Calculated transverse speed of sound, maximum zone-centre phonon frequency without LO shift, shear modulus and elastic constant C11 of crystals that contain germanium

The transverse speed of sound, maximum zone-centre phonon frequency without LO shift, shear modulus and elastic constant C11 of 8 crystals that contain germanium are given in the table below. None of these values is measured: each was calculated with PET-MAD-S 1.6 in UPET 0.3.1.

```
crystal	transverse speed of sound (km/s)	max. phonon at Γ, no LO shift (cm⁻¹)	shear modulus (GPa)	C11 (GPa)
Si3Ge (P-4m2)	4.081	490	52	160
W2MoSi5Ge (I4mm)	4.279	440	168	354
Ge5Pb (I-4m2)	2.172	264	29	95
TaWGe (P3m1)	2.243	248	72	244
ThGeSe (I4/mmm)	2.504	196	55	155
HgGeBi2 (P3m1)	0.989	196	8	53
Ge2PbSe3 (P-3m1)	2.211	184	32	96
Ge7Te6Se (R3)	1.990	178	23	82
```

The shear modulus is highest for W2MoSi5Ge, at 168 GPa, and lowest for HgGeBi2, at 8 GPa. The data suggest that the shear modulus tends to increase with the elastic constant C11, even if not every crystal follows this. One exception concerns Si3Ge and ThGeSe. The elastic constant C11 is higher for Si3Ge (160 GPa) than for ThGeSe (155 GPa), while the shear modulus of Si3Ge, at 52 GPa, is lower than that of ThGeSe, at 55 GPa.